### Crystals that contain platinum compared by density, formation energy and mean nearest-neighbour distance

For this exercise we calculated the density, formation energy and mean nearest-neighbour distance of 9 crystals that contain platinum with SevenNet-l3i5, using SevenNet, and collected the results in the table. Mind that the mean atomic mass was not calculated in the same sense as the other columns: it is fixed by the chemical formula.

| crystal | structure | density (g/cm³) | formation energy (eV/atom) | mean nearest-neighbour distance (Å) | mean atomic mass (u) |
|---|---|---|---|---|---|
| Au2PdPt12 | C2/m | 19.7 | 0.00 | 2.80 | 189.4 |
| Pd2Pt | P-3m1 | 14.5 | -0.02 | 2.80 | 136.0 |
| SrPt2As2 | P4/nmm | 10.1 | -0.78 | 2.72 | 125.5 |
| Pt4SeS3 | Pm-3m | 11.6 | 0.12 | 2.58 | 119.4 |
| Co3Pt3Mo2 | P-4m2 | 14.4 | -0.11 | 2.63 | 119.2 |
| MnCoNi3Pt3 | P4mm | 13.6 | -0.07 | 2.57 | 109.4 |
| FeCoNiPt | P2/m | 12.3 | -0.06 | 2.55 | 92.1 |
| Cu5Pt | P-3m1 | 11.1 | -0.02 | 2.56 | 85.5 |
| Al4CoNiPt2 | I4mm | 9.5 | -0.81 | 2.54 | 77.0 |

Compare the mean atomic mass with the mean nearest-neighbour distance: where one is higher, the other is usually larger too. The tendency does not hold for Pt4SeS3 and Co3Pt3Mo2. The mean atomic mass of Pt4SeS3 is higher, 119.4 u against 119.2 u, but its mean nearest-neighbour distance, 2.58 Å, is smaller than that of Co3Pt3Mo2, 2.63 Å.